7 films that contain cadmium, band gap, electron affinity and ionisation energy. All values calculated with WC in GPAW. The crystal structures were relaxed beforehand with PBE.

```
crystal,crystal structure,film,band gap (eV),electron affinity (eV),ionisation energy (eV)
CdSiN2(11-20),R3m,9.5 Å,0.33,4.753,5.1
CdSe(10-10),wurtzite,7.6 Å,1.35,4.438,5.8
CdTe(10-10),wurtzite,12.1 Å,1.13,4.211,5.3
Cd2HgSeS2(11-20),P3m1,4.3 Å,1.68,4.137,5.8
Cd2SeS(11-20),R3m,4.3 Å,1.97,3.950,5.9
SrCd2P2(0001),P-3m1,7.3 Å,0.63,3.650,4.3
MgZn2CdTe4(010),Cm,4.5 Å,2.48,3.075,5.6
```

Band gap ranges from 0.33 eV for CdSiN2(11-20) to 2.48 eV for MgZn2CdTe4(010). In most cases, the higher the ionisation energy, the larger the band gap. One exception: CdSe(10-10), with ionisation energy 5.8 eV, has a band gap of 1.35 eV, while MgZn2CdTe4(010), with ionisation energy 5.6 eV, has 2.48 eV. So CdSe(10-10) has the higher ionisation energy but its band gap is smaller.